# The work function and mean nearest-neighbour distance of films with (110) faces

This section turns to 16 films with (110) faces, whose work function and mean nearest-neighbour distance were computed with PBEsol as implemented in GPAW 26.7.0 and are listed in the table that follows.

| crystal | crystal structure | film | work function (eV) | mean nearest-neighbour distance (Å) |
|---|---|---|---|---|
| ScS(110) | rock salt | 7.3 Å | 3.229 | 2.5065 |
| AlGa2InCo4(110) | – | 8 Å, In at the surface | 4.665 | 2.4255 |
| AlGaCo2(110) | – | 8 Å, Al at the surface | 4.954 | 2.4209 |
| CdRh2Sn(110) | Heusler | 4.5 Å | 4.613 | 2.7107 |
| HfTiC2(110) | P4/mmm | 6.7 Å | 4.154 | 2.1810 |
| TiTaSi2Ge2(110) | F222 | 6.3 Å | 4.657 | 2.4631 |
| NiCu3(110) | Pmmm | 6.1 Å | 5.000 | 2.4667 |
| PdF4(110) | I4_1md | 9.3 Å | 8.548 | 1.8920 |
| TiNbRu2(110) | P4/mmm | 8.6 Å | 4.542 | 2.6043 |
| Hf2Pd(110) | I4/mmm | 11.5 Å | 3.959 | 2.7732 |
| CaBe2Ge2(110) | P4/nmm | 4.0 Å | 3.884 | 2.3936 |
| TiNbGe4(110) | F222 | 6.5 Å | 4.444 | 2.5281 |
| AlN(110) | rock salt | 4.3 Å | 4.420 | 1.9921 |
| Ag(110) | fcc | 7.2 Å | 4.297 | 2.8024 |
| CuAu2(110) | – | 9 Å, Cu at the surface | 4.586 | 2.5673 |
| TiNbSi4(110) | F222 | 4.1 Å | 4.195 | 2.4785 |

In this table, the mean nearest-neighbour distance and the work function do not appear to be related in any clear way.